## Minimum direct gaps for a set of crystals that contain indium

For 18 crystals that contain indium, the minimum direct gaps were calculated with PBEsol0 using VASP 6.6.1. The results are given in the table. Prior to these calculations, the crystal structures were relaxed with PBE. Mean atomic masses were computed from the formula of each crystal and are not results of the calculations.

| crystal | mean atomic mass (u) | minimum direct gap (eV) |
|---|---|---|
| In2CdTe4 (I-4) | 122 | 2.0 |
| InAs (zinc blende) | 95 | 0.7 |
| In6SbAs2P3 (P31m) | 88 | 1.0 |
| Al4In2Sb4AsP (P3m1) | 78 | 0.8 |
| AlGaInAs3 (P3m1) | 73 | 1.4 |
| Al2In4As3P3 (P3m1) | 69 | 1.8 |
| YIn2N3 (P-3m1) | 60 | 2.4 |
| AlIn2N3 (I-4m2) | 50 | 2.0 |
| YScInN3 (I4mm) | 48 | 2.4 |
| Al3GaIn2P6 (P3m1) | 47 | 2.6 |
| ScInN2 (R-3m) | 47 | 4.1 |
| ScInO3 (R32) | 42 | 5.2 |
| Sc4InN5 (I4/mmm) | 36 | 1.9 |
| Sc5InN6 (P2/m) | 35 | 2.2 |
| CaIn2Si2O8 (P-3c1) | 35 | 5.1 |
| Mg2VInO6 (Cc) | 31 | 4.3 |
| VInSi2O8 (I-4m2) | 29 | 3.2 |
| Al5InN6 (P2/m) | 28 | 5.4 |

In general, the minimum direct gap is smaller where the mean atomic mass is higher. One deviation concerns YIn2N3 and Sc4InN5: with 60 u against 36 u, YIn2N3 has the higher mean atomic mass, yet its minimum direct gap, 2.4 eV, is larger than the 1.9 eV of Sc4InN5. Averaged over the 4 crystals that contain oxygen, the minimum direct gap is 4.5 eV, while the other crystals give a mean of 2.2 eV. With 5.4 eV, the minimum direct gap of Al5InN6 is the largest in the set. With 0.7 eV, that of InAs is the smallest.